The work function, surface energy and density of states near the Fermi level of films that contain sodium

None of the values in this table are measured. The work function, surface energy and density of states near the Fermi level of these 7 films that contain sodium come from PBE calculations carried out in SIESTA.

| crystal | crystal structure | film | work function (eV) | surface energy (J/m²) | DOS within 0.2 eV of the Fermi level (states/eV per atom) |
|---|---|---|---|---|---|
| NaTiO2(11-20) | R-3m | 9.0 Å | 1.7 | 1.11 | 0.34 |
| NaFeO2(11-20) | R-3m | 4.6 Å | 3.1 | 0.87 | 0.39 |
| NaCu4Sb2(11-20) | R-3m | 8.6 Å | 4.0 | 0.77 | 0.42 |
| NaAlGe(100) | P4/nmm | 6.3 Å | 3.4 | 0.64 | 0.30 |
| NaSn2As2(11-20) | R-3m | 8.1 Å | 4.3 | 0.59 | 0.61 |
| Na2SeO(110) | P4/mmm | 6.2 Å | 4.1 | 0.33 | 0.97 |
| Na6SiTe(11-20) | P-6m2 | 13.3 Å | 2.2 | 0.31 | 0.33 |

- Of all the crystals listed, Na2SeO(110) has the highest density of states near the Fermi level (0.97 states/eV per atom) and NaAlGe(100) the lowest (0.30 states/eV per atom).
- A larger work function usually goes with a higher density of states near the Fermi level in this table. This is a tendency, and it has exceptions.
- The tendency does not hold everywhere. Take NaAlGe(100) and NaTiO2(11-20): NaAlGe(100) has the larger work function, 3.4 eV against 1.7 eV, but its density of states near the Fermi level of 0.30 states/eV per atom is lower than the 0.34 states/eV per atom of NaTiO2(11-20).